# Calculated surface energy, minimum direct gap and electron affinity for films that contain arsenic

Below, the surface energy, minimum direct gap and electron affinity of 12 films that contain arsenic are shown. These values were obtained from LDA calculations in GPAW.

| crystal | crystal structure | film | surface energy (J/m²) | minimum direct gap (eV) | electron affinity (eV) |
|---|---|---|---|---|---|
| Al2AsP(11-20) | P3m1 | 9.8 Å | 0.89 | 1.7 | 4.13 |
| Ga3AlAs4(010) | Cm | 7.9 Å | 0.73 | 1.6 | 4.10 |
| Ga2InSbAs2(11-20) | P3m1 | 4.2 Å | 0.58 | 1.6 | 3.75 |
| GaInSbAs(11-20) | R3m | 4.3 Å | 0.44 | 1.4 | 3.92 |
| B2SbAs(11-20) | R3m | 3.5 Å | 1.18 | 1.4 | 4.36 |
| LiBeAs(001) | P4/nmm | 6.1 Å | 0.41 | 1.4 | 2.27 |
| BeGeAs2(11-20) | R3m | 3.8 Å | 0.78 | 1.3 | 4.66 |
| GaIn2AsP2(010) | Imm2 | 12.2 Å | 0.86 | 0.9 | 4.17 |
| GaAs(10-10) | wurtzite | 13.7 Å | 0.68 | 0.8 | 4.23 |
| In2SbAs(11-20) | R3m | 8.8 Å | 0.53 | 0.7 | 4.18 |
| GaInBiAs(11-20) | P3m1 | 8.7 Å | 0.47 | 0.7 | 4.11 |
| Al2InAs3(100) | I-4m2 | 6.1 Å | 0.86 | 0.7 | 5.12 |

Crystals with a larger electron affinity mostly have a higher surface energy as well. This is a tendency, not a strict rule. Against this tendency, the surface energy of BeGeAs2(11-20) (0.78 J/m²) is lower than that of Al2AsP(11-20) (0.89 J/m²), although BeGeAs2(11-20) has a larger electron affinity (4.66 eV against 4.13 eV). At the top of the range in electron affinity stands Al2InAs3(100), with 5.12 eV. At the bottom stands LiBeAs(001), with 2.27 eV.